# Crystals of space group Pbcn compared by volume per atom and lattice parameter b

Below are 11 crystals of space group Pbcn. For each, volume per atom and lattice parameter b were computed with PET-OMAD-S in UPET.

```
crystal  volume per atom (Å³)  b (Å)
CaCl2                  26.995  7.569
W2C                    12.336  6.035
Mo2C                   12.197  5.999
SnO2                   11.922  5.747
HfO2                   12.028  5.692
V2C                    10.611  5.678
NbO2                   11.620  5.623
In2O3                  12.374  5.527
TiO2                   10.127  5.489
MgH2                    9.831  5.392
GeO2                    9.221  5.342
```

The volume per atom ranges from 9.221 Å³ for GeO2 to 26.995 Å³ for CaCl2. Sort the rows by lattice parameter b, and the volume per atom mostly rises along with it. Exceptions exist. Take SnO2: its lattice parameter b, 5.747 Å, is larger than that of In2O3, 5.527 Å. Yet its volume per atom, 11.922 Å³, is smaller than that of In2O3, 12.374 Å³.